Volume per atom and lattice parameter c across crystals of space group R-3m that contain dysprosium

The table lists volume per atom and lattice parameter c for 6 crystals of space group R-3m that contain dysprosium, calculated with PET-OMat-S in UPET.

| crystal | volume per atom (Å³) | c (Å) |
|---|---|---|
| LiDyS2 | 20.41 | 18.50 |
| DyAgS2 | 21.56 | 18.48 |
| NaDyS2 | 22.94 | 20.03 |
| LiDySe2 | 23.28 | 19.49 |
| KDyS2 | 26.18 | 22.10 |
| Dy | 31.51 | 25.70 |

Where the volume per atom is larger, the lattice parameter c is mostly larger as well. Against this tendency, DyAgS2 has a larger volume per atom than LiDyS2 (21.56 Å³ against 20.41 Å³) and still a smaller lattice parameter c (18.48 Å against 18.50 Å). The volume per atom increases at every step down the group: LiDyS2 20.41 Å³, NaDyS2 22.94 Å³, KDyS2 26.18 Å³. The volume per atom is largest for Dy, at 31.51 Å³, and smallest for LiDyS2, at 20.41 Å³.